# Summary of band gaps across crystals of two elements

Entries: 11 crystals of two elements. Columns: band gaps, as calculated with G0W0@PBEsol in VASP. Relaxation was done separately, with rev-vdW-DF2, ahead of these calculations. Mean atomic mass comes from the formula alone, not from the calculations.

```
crystal    structure  mean atomic mass (u)  band gap (eV)
AlN         P6_3/mmc                  20.5           3.26
BN       zinc blende                  12.4           6.03
MoTe2       P6_3/mmc                 117.0           0.89
BN          P6_3/mmc                  12.4           5.11
TlI             Cmcm                 165.6           2.98
InI             Cmcm                 120.9           1.89
CdCl2           R-3m                  61.1           5.26
SnSe            Pnma                  98.8           0.75
GaTe           P-6m2                  98.7           0.83
PbCl2         P6_3mc                  92.7           4.23
HgCl2           R-3m                  90.5           3.30
```

The band gap tends to fall as the mean atomic mass rises, with some exceptions. TlI and SnSe run against this: TlI has the higher mean atomic mass (165.6 u against 98.8 u), yet its band gap is larger, 2.98 eV against 0.75 eV.

The band gap spans 0.75 eV (SnSe) to 6.03 eV (BN (zinc blende)). The mean band gap is 4.80 eV among the 3 crystals that contain nitrogen and 2.52 eV among the rest.